**Point defects in crystals that contain fluorine: maximum atomic spin moment and maximum gap near the Fermi level**

Below are the maximum atomic spin moment and maximum gap near the Fermi level of 7 point defects in crystals that contain fluorine. Each value comes from an r2SCAN calculation carried out in Quantum ESPRESSO. All structures had been relaxed with PBE before the properties were calculated with a different method.

| crystal | crystal structure | defect | max. spin moment of an atom (μB) | max. gap near the Fermi level (eV) |
|---|---|---|---|---|
| CsRbClF | P4mm | Cl vacancy, cell of 31 atoms | 0.02 | 4.3 |
| CdF2 | fluorite | Cd vacancy, cell of 23 atoms | 0.16 | 3.9 |
| CaCuF4 | I4/mcm | Ca vacancy, cell of 23 atoms | 0.43 | 4.5 |
| RhF3 | R-3c | 16.7% O | 0.45 | 0.7 |
| KNbF6 | P4_2/mcm | Mo-doped, cell of 32 atoms | 0.53 | 3.7 |
| MgF2 | rutile | Au-doped, +1.5% biaxial strain in the (001) plane, cell of 24 atoms | 0.64 | 2.1 |
| CrF3 | R-3c | Cr interstitial, cell of 33 atoms | 3.11 | 0.8 |

Crystals with a larger maximum atomic spin moment tend to have a smaller maximum gap near the Fermi level. Not every pair fits, however. Compared with RhF3 with 16.7% O, Au-doped MgF2 has the larger maximum atomic spin moment, 0.64 μB against 0.45 μB, and still its maximum gap near the Fermi level of 2.1 eV is larger than the 0.7 eV of RhF3 with 16.7% O. Of the crystals in the table, the Cr interstitial in CrF3 has the largest maximum atomic spin moment, at 3.11 μB, while the Cl vacancy in CsRbClF has the smallest, at 0.02 μB.